### Table of Poisson's ratio and transverse speed of sound for crystals of three elements

The table lists Poisson's ratio and transverse speed of sound for 8 crystals of three elements, calculated with r2SCAN+D4 in VASP.

| crystal | Poisson's ratio | transverse speed of sound (km/s) |
|---|---|---|
| GaAlAs2 (P3m1) | 0.2545 | 3.2 |
| GaAlSb2 (P3m1) | 0.2564 | 2.6 |
| Ga2AsN (P-4m2) | 0.2663 | 3.3 |
| K4ICl3 (Pm-3m) | 0.2729 | 2.0 |
| KCdSb (P4/nmm) | 0.2757 | 1.7 |
| CsCdSb (P4/nmm) | 0.2947 | 1.3 |
| Cd2SeS (P4/mmm) | 0.2952 | 2.4 |
| Mg4Te3Se (P3m1) | 0.3465 | 1.9 |

- The highest transverse speed of sound belongs to Ga2AsN (3.3 km/s), the lowest to CsCdSb (1.3 km/s).
- Where the transverse speed of sound is higher, the Poisson's ratio is usually lower.
- Compared with KCdSb, Cd2SeS has a higher transverse speed of sound (2.4 km/s, 1.7 km/s) and still a higher Poisson's ratio (0.2952, 0.2757).
- Crystals that contain gallium (3 in all) average 3.0 km/s in transverse speed of sound, against 1.9 km/s for the remaining ones.